The following table gives calculated values for 10 point defects in crystals that contain oxygen. The maximum shift of a host atom, defect formation energy and gap between filled and empty levels were computed with PBEsol, and all runs were performed with VASP 6.6.1.

| crystal | crystal structure | defect | max. shift of a host atom (Å) | defect formation energy (eV) | gap between filled and empty levels (eV) |
|---|---|---|---|---|---|
| LiTaO3 | R3c | Li interstitial, cell of 41 atoms | 0.5 | -0.277 | 0.000 |
| AlGaIn2O6 | R3 | H interstitial, cell of 41 atoms | 0.4 | 1.174 | 0.000 |
| Mg3Zn3Se5O | R3 | Se vacancy (site 2 of 3), cell of 23 atoms | 0.7 | 3.112 | 1.673 |
| Al4SiO8 | C2/m | Al interstitial, cell of 27 atoms | 1.7 | 3.188 | 0.000 |
| GaInO3 | R32 | O vacancy (next to 2 Ga and 2 In), cell of 39 atoms | 0.3 | 3.393 | 1.372 |
| RbKSn2O3 | R-3m | O vacancy, +1% biaxial strain in the (0001) plane, cell of 27 atoms | 0.2 | 4.085 | 0.336 |
| AlInO3 | C2/m | In-on-Al antisite, cell of 30 atoms | 0.3 | 4.236 | 2.264 |
| MgAlInO4 | R3m | O vacancy (next to 3 In and 1 Mg), cell of 27 atoms | 0.1 | 4.704 | 1.468 |
| K2TaNbO6 | Pm | O vacancy (site 2 of 5), cell of 29 atoms | 0.2 | 5.431 | 0.000 |
| In2O3 | Ia-3 | In vacancy (site 1 of 2), cell of 39 atoms | 0.2 | 9.172 | 0.000 |

A higher defect formation energy is, for the most part, accompanied by a smaller maximum shift of a host atom. This does not hold for the Al interstitial in Al4SiO8 and the Li interstitial in LiTaO3. The defect formation energy is 3.188 eV for the Al interstitial in Al4SiO8 and -0.277 eV for the Li interstitial in LiTaO3, while the maximum shift of a host atom is 1.7 Å and 0.5 Å, so the maximum shift of a host atom of the Al interstitial in Al4SiO8 is larger. The values of maximum shift of a host atom are bounded by those of the Al interstitial in Al4SiO8 and the O vacancy in MgAlInO4, at 1.7 Å and 0.1 Å respectively.

All defects considered are neutral. Their energies are given for atoms exchanged with the pure elements.